**Films that contain niobium: density of states near the Fermi level and work function**

The table lists density of states near the Fermi level and work function for 8 films that contain niobium, calculated with PBEsol in VASP. Geometry relaxation was done separately, with PBE.

```
crystal      crystal structure    film  DOS within 0.2 eV of the Fermi level (states/eV per atom)  work function (eV)
NbW(010)                  Cmme   6.9 Å                                                        1.0               4.771
NbN(11-20)             WC type   5.9 Å                                                        0.6               4.075
NbB(001)                  Cmcm   6.3 Å                                                        0.3               3.613
Nb5Sb4(001)               I4/m   3.6 Å                                                        0.9               4.286
NbW2Mo(010)               Imm2   4.5 Å                                                        1.2               4.586
NbGe2(0001)             P6_222   6.8 Å                                                        0.8               4.297
Nb3B2(100)              P4/mbm  12.4 Å                                                        0.5               3.916
Nb2C(10-10)          CdI2 type  10.8 Å                                                        0.7               3.293
```

The table shows a tendency toward a higher density of states near the Fermi level in crystals with a larger work function. One exception: Nb3B2(100), with work function 3.916 eV, has a density of states near the Fermi level of 0.5 states/eV per atom, while Nb2C(10-10), with work function 3.293 eV, has 0.7 states/eV per atom. So Nb3B2(100) has the larger work function but its density of states near the Fermi level is lower. The largest work function belongs to NbW(010), at 4.771 eV. The smallest belongs to Nb2C(10-10), at 3.293 eV.